The table lists degree of spin polarisation near the Fermi level and volume per atom for 6 crystals of four elements, calculated with vdW-DF in SIESTA 5.4.2.

| crystal | structure | degree of spin polarisation (%) | volume per atom (Å³) |
|---|---|---|---|
| Ti2BiSbO6 | Cm | 55.29 | 14.306 |
| Sr2NbRuO6 | I4/m | 86.37 | 13.284 |
| Sr2TiRuO6 | I4/m | 87.30 | 12.707 |
| Sr2ZrRuO6 | I4/m | 99.37 | 13.742 |
| Sr2HfRuO6 | I4/m | 99.40 | 13.604 |
| Mn2BiSbO6 | Cm | 100.00 | 13.441 |

Volume per atom and degree of spin polarisation near the Fermi level are not clearly related here. Degree of spin polarisation near the Fermi level increases steadily down the group (Sr2TiRuO6 87.30 %, Sr2ZrRuO6 99.37 %, Sr2HfRuO6 99.40 %).